# Computed maximum gap near the Fermi level and defect formation energy across point defects in crystals that contain lead

This page gives calculated maximum gap near the Fermi level and defect formation energy for 10 point defects in crystals that contain lead. The calculations were done in CP2K at the PBEsol level.

| crystal | crystal structure | defect | max. gap near the Fermi level (eV) | defect formation energy (eV) |
|---|---|---|---|---|
| SnPb4Se5 | R-3m | Sn-on-Pb antisite (site 1 of 2), cell of 30 atoms | 0.223 | 0.155 |
| Ge3PbTe4 | Cm | Ge-on-Te antisite (site 3 of 3), cell of 24 atoms | 0.249 | 1.687 |
| PbTe | rock salt | Li interstitial, cell of 33 atoms | 0.494 | -0.264 |
| Si5PbC6 | Cm | C vacancy (site 2 of 6), cell of 23 atoms | 0.860 | 1.512 |
| NbAlPb2O6 | P4/mmm | O vacancy (next to 1 Al and 1 Nb), cell of 29 atoms | 0.897 | 5.193 |
| CaTi2PbO6 | Pmm2 | O vacancy (site 4 of 4), cell of 29 atoms | 1.531 | 4.870 |
| SnPbO3 | cubic perovskite | Sn vacancy, cell of 39 atoms | 1.872 | 8.896 |
| Ti4PbP6O24 | R-3 | O vacancy (site 2 of 4), cell of 34 atoms | 2.016 | 4.242 |
| HfTiPb2O6 | Amm2 | Pb vacancy, cell of 29 atoms | 2.527 | 4.704 |
| PbClF | P4/nmm | Pb vacancy, cell of 23 atoms | 3.266 | 5.768 |

The defect formation energy ranges from -0.264 eV for the Li interstitial in PbTe up to 8.896 eV for the Sn vacancy in SnPbO3. There is a rough trend that the maximum gap near the Fermi level is larger where the defect formation energy is higher. The trend breaks for the O vacancy in NbAlPb2O6 and the O vacancy in Ti4PbP6O24. The O vacancy in NbAlPb2O6 has a defect formation energy of 5.193 eV and the O vacancy in Ti4PbP6O24 one of 4.242 eV, yet the maximum gap near the Fermi level is 0.897 eV for the O vacancy in NbAlPb2O6 and 2.016 eV for the O vacancy in Ti4PbP6O24, so smaller for the O vacancy in NbAlPb2O6. Likewise, the Sn vacancy in SnPbO3 has the higher defect formation energy when set against the Pb vacancy in HfTiPb2O6 (8.896 eV and 4.704 eV), yet its maximum gap near the Fermi level is smaller, with 1.872 eV for the Sn vacancy in SnPbO3 and 2.527 eV for the Pb vacancy in HfTiPb2O6. If we split the table, the 5 crystals that contain oxygen average 5.581 eV in defect formation energy, and the remaining ones 1.772 eV.

Defects are treated as neutral throughout, and their energies are for atoms exchanged with the pure elements.